Calculated band gaps for crystals of two elements

We ran rSCAN calculations in VASP for 17 crystals of two elements, and the table shows the resulting band gaps. Structure relaxation was done in an earlier step, using PBE+D3(BJ). Unlike the other columns, the mean atomic mass is worked out from the formula alone.

| crystal | band gap (eV) | mean atomic mass (u) |
|---|---|---|
| As2O3 (P2_1/c) | 4.10 | 39.57 |
| MgI2 (CdI2 type) | 4.02 | 92.70 |
| Sb2O3 (P2_1/c) | 2.86 | 58.30 |
| GaS (P6_3/mmc) | 1.84 | 50.89 |
| GaSe (P6_3/mmc) | 1.31 | 74.35 |
| TeS2 (C2) | 1.13 | 63.91 |
| WS2 (P6_3/mmc) | 0.99 | 82.65 |
| MoS2 (P6_3/mmc) | 0.86 | 53.36 |
| Te2S (C2) | 0.67 | 95.75 |
| TeSe5 (C2) | 0.34 | 87.08 |
| ZrSe2 (CdI2 type) | 0.29 | 83.06 |
| GaTe (P6_3/mmc) | 0.25 | 98.66 |
| MoN (P6_3mc) | 0.00 | 54.98 |
| MoN (NiAs type) | 0.00 | 54.98 |
| NbS2 (CdI2 type) | 0.00 | 52.34 |
| NbS2 (P6_3/mmc) | 0.00 | 52.34 |
| MoN (WC type) | 0.00 | 54.98 |

For these crystals, mean atomic mass and band gap vary largely independently of each other. If you split the table, the 3 crystals that contain nitrogen come to a mean band gap of 0.00 eV, compared with 1.33 eV for the rest.